For 10 crystals of four elements, we calculated the mean nearest-neighbour distance, density and band gap with r2SCAN+D3(BJ)-ATM, using the unnamed plane-wave code, and gathered the results in the table. The mean atomic mass is not a calculated result. It follows directly from each crystal's formula.

```
crystal      structure  mean atomic mass (u)  mean nearest-neighbour distance (Å)  density (g/cm³)  band gap (eV)
Cd2AgCCl        P4/mmm                 76.03                               2.4250              6.9          1.014
Sr2ZnAsP        Cmc2_1                 69.30                               2.7149              4.5          0.948
YScGa6N8          C2/m                 41.52                               2.0484              6.6          0.272
ZrZnAgC2         I-4m2                 57.70                               2.1149              5.1          0.000
Ba2ScTaO6        Fm-3m                 59.66                               2.1895              7.1          3.643
NaLuSeS         I4_1md                 77.25                               2.7092              5.8          2.267
AlGaPN            P3m1                 35.42                               2.0287              3.8          0.000
Ba4ZrTi3O12      Im-3m                 48.81                               2.1596              6.2          2.438
Cs4GeSnCl12       R-3m                 63.80                               2.6609              3.5          2.791
In4GeSb2Se       I-42m                106.80                               2.6876              5.5          0.000
```

No crystal in the table exceeds the mean nearest-neighbour distance of Sr2ZnAsP, at 2.7149 Å, and none falls below that of AlGaPN, at 2.0287 Å. The mean nearest-neighbour distance generally follows the mean atomic mass. Crystals with a higher mean atomic mass mostly show a larger mean nearest-neighbour distance, even if not all of them do. In4GeSb2Se and Sr2ZnAsP go against this trend. In4GeSb2Se has the higher mean atomic mass (106.80 u against 69.30 u), yet its mean nearest-neighbour distance is smaller, at 2.6876 Å against 2.7149 Å.